I ran LDA calculations in FLEUR MaX-R8.1 for 14 crystals that contain gallium, and the table gives their minimum direct gap, effective electron mass and effective hole mass. The geometries come from a prior relaxation carried out with PBEsol. Mean atomic masses are taken from the formulas and are not calculated results.

```
crystal     structure  mean atomic mass (u)  minimum direct gap (eV)  electron mass (mₑ)  hole mass (mₑ)
Al2GaSbAs2      I-4m2                 65.88                      0.8               0.063            0.14
Ga3As2P          P3m1                 65.00                      0.6               0.044            0.10
AlGa3AsP3         R3m                 50.50                      1.2               0.333            0.20
YGaN2           P-4m2                 46.66                      1.7               0.223            1.36
Y2Ga3N5          R-3m                 45.70                      1.6               0.330            0.67
Y2ScGaN4         R-3m                 43.56                      1.3               0.306            0.57
YScGa2N4         R-3m                 41.17                      1.0               0.298            0.49
YSc2Ga2N5         R3m                 38.83                      1.3               0.409            0.66
Ga3AlN4            Pm                 36.52                      2.4               0.216            0.51
ScAlGaN3         P3m1                 30.61                      1.9               0.462            0.68
Sc2AlGaN4         R3m                 30.33                      1.3               0.364            0.67
ScAl2GaN4       P-42m                 28.08                      3.4               0.326            2.68
GaBN2            P3m1                 27.14                      3.4               0.401            0.70
GaAl3N4         P-43m                 25.84                      3.4               0.434            0.64
```

Crystals with a larger effective hole mass mostly have a larger minimum direct gap as well. An exception to this is Sc2AlGaN4. Its effective hole mass (0.67 mₑ) is larger than that of Ga3AlN4 (0.51 mₑ), yet its minimum direct gap (1.3 eV) is smaller than the 2.4 eV of Ga3AlN4. The same kind of exception appears when I compare YGaN2 with GaAl3N4. The effective hole mass of YGaN2 is 1.36 mₑ and that of GaAl3N4 is 0.64 mₑ, so YGaN2 has the larger effective hole mass. Even so, the minimum direct gap of YGaN2 (1.7 eV) is smaller than that of GaAl3N4 (3.4 eV). Not all of these crystals are known to be makeable, and some exist only on paper. Calculations like these do not settle that.